The table lists the band gap and effective electron mass of 8 crystals of space group Pm-3m, calculated with r2SCAN in VASP 6.6.1.

| crystal | band gap (eV) | electron mass (mₑ) |
|---|---|---|
| CaMg3Se4 | 2.13 | 0.30 |
| Sr3CaSe4 | 2.62 | 0.40 |
| K3BrO | 1.35 | 0.39 |
| K3TeF | 3.12 | 0.29 |
| Al4PN3 | 1.23 | 0.28 |
| Ag4Br3Cl | 1.16 | 0.23 |
| K4I3Cl | 4.74 | 0.37 |
| Ca3PbF8 | 5.50 | 1.10 |

The effective electron mass ranges from 0.23 mₑ for Ag4Br3Cl to 1.10 mₑ for Ca3PbF8. The band gap and the effective electron mass tend to rise together: a larger band gap usually comes with a larger effective electron mass. K3TeF and K3BrO go against this tendency. K3TeF has the larger band gap (3.12 eV against 1.35 eV), yet its effective electron mass is smaller: 0.29 mₑ against 0.39 mₑ. K4I3Cl and Sr3CaSe4 also go against the tendency. With 4.74 eV, K4I3Cl has a larger band gap than Sr3CaSe4 with 2.62 eV. Its effective electron mass is nevertheless smaller: 0.37 mₑ against 0.40 mₑ. The 3 crystals that contain calcium have a mean effective electron mass of 0.60 mₑ, the others a mean of 0.31 mₑ.